This table holds calculated values of minimum optical phonon frequency, lattice parameter a, density and minimum direct gap for 11 crystals of space group F-43m that contain oxygen. The calculations used r2SCAN and were run in VASP.

<table>
<tr><th>crystal</th><th>min. optical phonon at Γ (cm⁻¹)</th><th>a (Å)</th><th>density (g/cm³)</th><th>minimum direct gap (eV)</th></tr>
<tr><td>TiSiO4</td><td>−37.72</td><td>7.90</td><td>1.887</td><td>4.766</td></tr>
<tr><td>SiCO4</td><td>−222.04</td><td>6.82</td><td>2.177</td><td>6.293</td></tr>
<tr><td>GeCO4</td><td>−253.59</td><td>7.13</td><td>2.723</td><td>3.950</td></tr>
<tr><td>GeSnO4</td><td>−132.82</td><td>8.40</td><td>2.861</td><td>2.802</td></tr>
<tr><td>HfSiO4</td><td>47.62</td><td>8.18</td><td>3.278</td><td>5.370</td></tr>
<tr><td>K2GaBO4</td><td>−210.45</td><td>7.56</td><td>3.421</td><td>4.179</td></tr>
<tr><td>MgAl4CdO8</td><td>175.16</td><td>8.24</td><td>4.417</td><td>4.332</td></tr>
<tr><td>SiSn6O8</td><td>−83.44</td><td>10.36</td><td>5.188</td><td>2.045</td></tr>
<tr><td>MgAl4PbO8</td><td>151.53</td><td>8.43</td><td>5.189</td><td>3.369</td></tr>
<tr><td>KHfTiBiO6</td><td>−262.93</td><td>7.98</td><td>7.442</td><td>1.716</td></tr>
<tr><td>SiPb6O8</td><td>−25.89</td><td>10.65</td><td>7.702</td><td>2.791</td></tr>
</table>

The minimum direct gap is largest for SiCO4 at 6.293 eV and smallest for KHfTiBiO6 at 1.716 eV. As the minimum direct gap grows, the density tends to fall, though not in every case. An exception appears between MgAl4CdO8 (minimum direct gap 4.332 eV, density 4.417 g/cm³) and GeSnO4 (minimum direct gap 2.802 eV, density 2.861 g/cm³). The minimum direct gap is larger for MgAl4CdO8, but its density is higher. The comparison of HfSiO4 with GeCO4 gives one more exception. With 5.370 eV, the minimum direct gap of HfSiO4 is larger than the 3.950 eV of GeCO4, but the density of HfSiO4 is higher, 3.278 g/cm³ against 2.723 g/cm³. The minimum direct gap barely separates GeSnO4 (2.802 eV) from SiPb6O8 (2.791 eV), while the density does: 2.861 g/cm³ against 7.702 g/cm³.

A negative value in the phonon table marks an imaginary frequency. The structure with that frequency is not stable in this form.